Calculations with MACE-MPA-0 in MACE were performed for 12 crystals of space group Pmn2_1 that contain silicon, and the resulting lattice parameter a and Debye temperature are collected in the table below.

```
crystal      a (Å)  elastic Debye temperature (K)
ZrPtSi2     4.0372                         296.95
TiPtSiGe    3.5569                         313.70
PtIrSi2     3.5842                         363.21
ZrIr2MoSi2  3.8706                         392.09
NbIr2MoSi2  3.8441                         396.81
Ti2PdPtSi2  3.8056                         425.42
CoPdSi2     3.3629                         449.01
V2CoRuSi2   3.6852                         465.66
WSiC2       3.0691                         476.48
ZrVCo2Si2   3.7304                         493.59
FeNiSi2     3.0367                         603.33
TiSiO4      2.8155                         924.48
```

Of the crystals listed, TiSiO4 has the highest Debye temperature, at 924.48 K, and ZrPtSi2 the lowest, at 296.95 K. For most entries, a higher Debye temperature is accompanied by a smaller lattice parameter a. An exception is found in Ti2PdPtSi2 and TiPtSiGe: Ti2PdPtSi2 has the higher Debye temperature of the two (425.42 K against 313.70 K), yet its lattice parameter a is larger than that of TiPtSiGe (3.8056 Å against 3.5569 Å). ZrVCo2Si2 and CoPdSi2 constitute a further counterexample. The higher Debye temperature is obtained for ZrVCo2Si2, at 493.59 K compared with 449.01 K for CoPdSi2. Nevertheless, the lattice parameter a of ZrVCo2Si2 (3.7304 Å) is larger than the 3.3629 Å calculated for CoPdSi2. For the 4 crystals that contain platinum, the mean Debye temperature is 349.82 K. For the remaining crystals it is 525.18 K.